The table lists the minimum direct gaps of 9 crystals that contain lanthanum, calculated with PBEsol+U in SIESTA. The geometries come from a prior relaxation with PBEsol. The mean atomic mass needs no calculation, since it follows from each formula.

| crystal | structure | minimum direct gap (eV) | mean atomic mass (u) |
|---|---|---|---|
| La2WO6 | I-42m | 4.193 | 62 |
| NaLiLa2Hf4O12 | P1 | 3.792 | 61 |
| La2MoO6 | I-42m | 3.658 | 52 |
| LaYAl2O6 | I-42m | 3.606 | 38 |
| LaNbO4 | Pmc2_1 | 2.864 | 49 |
| La2CrO6 | I-42m | 2.736 | 47 |
| NaLiLa2Ti4O12 | P1 | 2.587 | 35 |
| KLaTi2O6 | Pmm2 | 2.501 | 37 |
| NaLiLa2Sn4O12 | Pm | 2.214 | 49 |

For most crystals, the larger the minimum direct gap, the higher the mean atomic mass. Compare LaYAl2O6 and NaLiLa2Sn4O12. With 3.606 eV, the minimum direct gap of LaYAl2O6 is larger than the 2.214 eV of NaLiLa2Sn4O12, yet its mean atomic mass, 38 u, is lower than 49 u. La2MoO6 and LaYAl2O6 nearly match in minimum direct gap (3.658 eV and 3.606 eV), whereas their mean atomic masses stand clearly apart at 52 u and 38 u. The largest minimum direct gap belongs to La2WO6 with 4.193 eV, the smallest minimum direct gap to NaLiLa2Sn4O12 with 2.214 eV. Down the group, the minimum direct gap increases steadily: La2CrO6 2.736 eV, La2MoO6 3.658 eV, La2WO6 4.193 eV.